The 9 crystals that contain terbium in the table are listed with their volume per atom and density. These were obtained from calculations with PBE in VASP. Unlike the other columns, the mean atomic mass is fixed by the chemical formula.

| crystal | structure | volume per atom (Å³) | mean atomic mass (u) | density (g/cm³) |
|---|---|---|---|---|
| Tb4WO | P4mm | 24.7 | 139 | 9.4 |
| Tb2PbF | P4/mmm | 29.3 | 136 | 7.7 |
| Tb4S | I4/mmm | 34.6 | 134 | 6.4 |
| TbMo | rock salt | 21.0 | 127 | 10.1 |
| Tb2GeO | I-4m2 | 22.4 | 102 | 7.5 |
| Tb2Y2H | P6/mmm | 40.2 | 99 | 4.1 |
| K3TbTe2 | P6/mmm | 37.0 | 89 | 4.0 |
| LiTbBr3 | P4mm | 28.9 | 81 | 4.7 |
| TbBeC | P-6m2 | 12.5 | 60 | 8.0 |

- The volume per atom ranges from 12.5 Å³ for TbBeC to 40.2 Å³ for Tb2Y2H.
- In most cases, a crystal whose density is higher has a smaller volume per atom.
- An exception: Tb4WO, with a higher density than Tb2GeO (9.4 g/cm³ against 7.5 g/cm³), has a volume per atom of 24.7 Å³, which is larger than the 22.4 Å³ of Tb2GeO.
- Density equals mean atomic mass over volume per atom. For Tb4WO the volume per atom is larger than for Tb2GeO, but the mean atomic mass is also larger, 139 u against 102 u, and by a greater factor. Hence Tb4WO is the denser crystal.

With PBE, calculated volumes tend to be slightly too large. The densities are correspondingly slightly too low.